## Volume per atom, formation energy and density of crystals of four elements from calculation

The table lists the volume per atom, formation energy and density of 8 crystals of four elements, calculated with PBE in VASP 6.6.1. Unlike the other columns, the mean atomic mass requires no calculation beyond the formula.

```
crystal             mean atomic mass (u)  volume per atom (Å³)  formation energy (eV/atom)  density (g/cm³)
NaLiNbO2 (P3m1)                    30.97                  12.9                     −1.6901            3.976
CoNi2IrSi8 (P2/m)                  49.43                  13.8                     −0.4290            5.948
ZrHf2NbO8 (C222)                   55.76                  14.1                     −3.2363            6.584
Ti2TaNbSi8 (Pmm2)                  49.52                  14.7                     −0.4496            5.587
TaAl7Rh3W (P312)                   71.87                  15.3                     −0.3612            7.819
TaPb2SbO6 (Fm-3m)                  81.31                  15.3                     −1.6378            8.833
Ca3Hg3AsP2 (P-62m)                 95.43                  23.8                     −0.5688            6.650
RbZn2AsS (I-4m2)                   64.64                  27.8                     −0.5031            3.861
```

Among these crystals, the volume per atom is largest for RbZn2AsS, at 27.8 Å³, and smallest for NaLiNbO2, at 12.9 Å³. In general, the volume per atom is larger where the mean atomic mass is higher. The tendency fails for TaPb2SbO6 and RbZn2AsS. Although TaPb2SbO6 has the higher mean atomic mass, 81.31 u against 64.64 u, its volume per atom of 15.3 Å³ is smaller than the 27.8 Å³ of RbZn2AsS. Of the crystals in the table, 3 contain niobium. Their mean volume per atom is 13.9 Å³, while the others average 19.2 Å³.

Calculations with PBE typically give slightly larger volumes than measurement, and correspondingly slightly lower densities.